# Band gaps for a set of crystals of space group Imm2

This table collects calculated band gaps for 8 crystals of space group Imm2. The calculations were carried out in FLEUR MaX-R8.1 with LDA. The geometries come from an earlier relaxation with PBEsol. The mean atomic mass is fixed by the formula, so it is not one of the calculated results.

| crystal | mean atomic mass (u) | band gap (eV) |
|---|---|---|
| Al2InSb3 | 89.01 | 0.65 |
| In2Te3 | 122.49 | 0.00 |
| Al2InP3 | 43.62 | 1.42 |
| AlIn2Sb2P | 88.52 | 0.00 |
| Al2InAs3 | 65.59 | 0.89 |
| Cd3TeSeS | 95.98 | 0.30 |
| Al2GaSb2P | 66.36 | 0.36 |
| PtRu3 | 124.57 | 0.00 |

The series Al2InP3 1.42 eV, Al2InAs3 0.89 eV, Al2InSb3 0.65 eV replaces one element by the next one down the same group, and the band gap decreases every time. In most cases a larger band gap goes with a lower mean atomic mass.

Cd3TeSeS and AlIn2Sb2P are a case where the tendency fails, since Cd3TeSeS has the larger band gap (0.30 eV compared with 0.00 eV) but a mean atomic mass that is higher (95.98 u compared with 88.52 u). Taking the 5 crystals that contain aluminium on their own gives a mean band gap of 0.66 eV, while the rest of the table averages 0.10 eV. With LDA, calculated band gaps tend to be smaller than the measured values. Calculations of this kind do not show whether all of these crystals can actually be made, and some of them exist only on paper.